The entries in the table are the distance to the site's neighbours and change in volume per atom of 15 point defects in crystals that contain iridium, computed with PET-OMAD-S in UPET.

| crystal | crystal structure | defect | mean distance to neighbours (Å) | change in volume (%) |
|---|---|---|---|---|
| YIr2 | cubic Laves | 25% Zr | 3.103 | −1.528 |
| IrSn2 | fluorite | 3.12% Ge | 2.652 | −0.600 |
| LiGa2Ir | Heusler | Si-doped, cell of 32 atoms | 2.544 | −0.526 |
| ScIr2 | cubic Laves | Zr-doped, cell of 24 atoms | 3.074 | 0.101 |
| PdIrSi2 | Pmn2_1 | 25% Zn | 2.636 | 0.303 |
| Hf2PtIrSi2 | Pmc2_1 | Au-doped, cell of 24 atoms | 2.538 | 0.535 |
| Rh2Ir | CdI2 type | 25% Ag, −1.6% biaxial strain in the (0001) plane | 2.701 | 0.554 |
| TiZnIr2 | Heusler | 12.5% W | 2.615 | 0.578 |
| IrWO4 | Cmmm | Ta-doped, cell of 24 atoms | 2.000 | 0.607 |
| NiPtIr2Si4 | Pm | Au-doped, cell of 32 atoms | 2.625 | 0.671 |
| Li2IrReO6 | R3 | Nb-doped, cell of 40 atoms | 1.967 | 0.978 |
| Pt3IrSi4 | Pm | 16.7% Ga | 2.685 | 1.228 |
| Ir2P | antifluorite | As-doped, cell of 24 atoms | 2.458 | 1.268 |
| LiBeCuIr | F-43m | Ag-doped, cell of 32 atoms | 2.441 | 1.517 |
| IrO2 | P4_2/mnm | Ta-doped, cell of 24 atoms | 1.982 | 1.768 |

The change in volume per atom and the distance to the site's neighbours run roughly against each other: a larger change in volume per atom usually comes with a smaller distance to the site's neighbours. The trend does not hold for Pt3IrSi4 with 16.7% Ga and Au-doped Hf2PtIrSi2. With 1.228 %, Pt3IrSi4 with 16.7% Ga has the larger change in volume per atom (against 0.535 % for Au-doped Hf2PtIrSi2), but its distance to the site's neighbours is larger: 2.685 Å against 2.538 Å. If we separate the 3 crystals that contain oxygen from the others, their mean distance to the site's neighbours is 1.983 Å against 2.673 Å. Of the crystals listed, YIr2 with 25% Zr has the largest distance to the site's neighbours, 3.103 Å, and Nb-doped Li2IrReO6 the smallest, 1.967 Å.